For 6 crystals of space group Pna2_1 that contain nitrogen, lattice parameter c and lattice parameter b were calculated with SevenNet-0, using SevenNet 0.13.0. The results are collected below. The mean atomic mass is not a calculated result. It follows from the chemical formula.

| crystal | c (Å) | b (Å) | mean atomic mass (u) |
|---|---|---|---|
| ZnSnN2 | 5.552 | 6.833 | 53 |
| CdSiN2 | 5.292 | 6.783 | 42 |
| ZnGeN2 | 5.236 | 6.504 | 42 |
| MgGeN2 | 5.225 | 6.637 | 31 |
| ZnSiN2 | 5.060 | 6.339 | 30 |
| MgSiN2 | 5.034 | 6.485 | 20 |

The lattice parameter c ranges from 5.034 Å for MgSiN2 to 5.552 Å for ZnSnN2. Crystals with higher mean atomic masses mostly have larger lattice parameters c as well. Averaged over the 3 crystals that contain silicon, the lattice parameter c is 5.129 Å. For the remaining crystals it is 5.338 Å.